# Computed maximum atomic spin moment and gap between filled and empty levels for point defects in crystals that contain oxygen

For 9 point defects in crystals that contain oxygen, we calculated the maximum atomic spin moment and gap between filled and empty levels with r2SCAN, using VASP. The results are collected in the table below.

```
crystal    crystal structure                        defect  max. spin moment of an atom (μB)  gap between filled and empty levels (eV)
PbTiO3                  P4mm    Mn-doped, cell of 40 atoms                               2.7                                      1.50
Ti3SnO8                 Immm                       12.5% N                               0.6                                      1.06
MgZnO2                 P-6m2                       6.25% N                               0.4                                      0.37
MgO                rock salt     P-doped, cell of 32 atoms                               0.3                                      0.00
ZnO              zinc blende                       6.25% N                               0.3                                      0.00
CaCdSi2O6               C2/c  Cd vacancy, cell of 39 atoms                               0.3                                      0.00
LiNbO3                   R3c                      7.14% Te                               0.2                                      0.36
K3TaO8                 I-42m    Sr-doped, cell of 24 atoms                               0.1                                      0.00
CaSnO3                   R-3                      12.5% Ga                               0.1                                      0.00
```

Crystals with a larger gap between filled and empty levels mostly show a larger maximum atomic spin moment too, although not every pair need follow this. Compare LiNbO3 with 7.14% Te and P-doped MgO. LiNbO3 with 7.14% Te has the larger gap between filled and empty levels, 0.36 eV against 0.00 eV, yet the maximum atomic spin moment of LiNbO3 with 7.14% Te, at 0.2 μB, is smaller than the 0.3 μB of P-doped MgO.